I run PBEsol calculations in VASP for 17 crystals that contain indium, and the table shows the resulting effective hole mass and effective electron mass.

```
crystal       structure  hole mass (mₑ)  electron mass (mₑ)
In2O3              Fdd2            1.03               0.143
Al5GaIn2As8       I-4m2            0.17               0.089
ScGa2In3N6           Cm            0.35               0.130
AlGaInAs3          Pmm2            0.09               0.037
In2HgS4             I-4            0.33               0.145
YInCd2O5       P6_3/mmc            1.69               0.215
AlGa2In5P8           Pm            0.17               0.090
AlInPBr              Pm            0.58               0.341
AlIn3P4           P-43m            0.22               0.106
ScInAg2S4           I-4            2.00               0.346
Sc3GaInN5           R3m            0.58               0.516
Ga6InN7             R3m            0.51               0.126
LiInH2F2            R3m            0.80               0.504
Zn3In2Si3N8          Pm            0.77               0.222
Na10In2Se3S5         P1            0.58               0.239
Sc6AlInN8          Pmm2            0.46               0.227
In2HgTe4            I-4            0.11               0.054
```

On the whole, the effective electron mass rises with the effective hole mass: where the effective hole mass is larger, the effective electron mass tends to be larger too. YInCd2O5 and Sc3GaInN5 go against this: YInCd2O5 has the larger effective hole mass (1.69 mₑ against 0.58 mₑ), yet its effective electron mass is smaller, 0.215 mₑ against 0.516 mₑ.

In2O3 and AlInPBr break the trend too: In2O3 has the larger effective hole mass (1.03 mₑ against 0.58 mₑ), yet its effective electron mass of 0.143 mₑ is smaller than the 0.341 mₑ of AlInPBr. The mean effective hole mass is 0.28 mₑ among the crystals that contain aluminium (there are 6) and 0.80 mₑ among the others. The effective hole mass is largest for ScInAg2S4, at 2.00 mₑ, and smallest for AlGaInAs3, at 0.09 mₑ.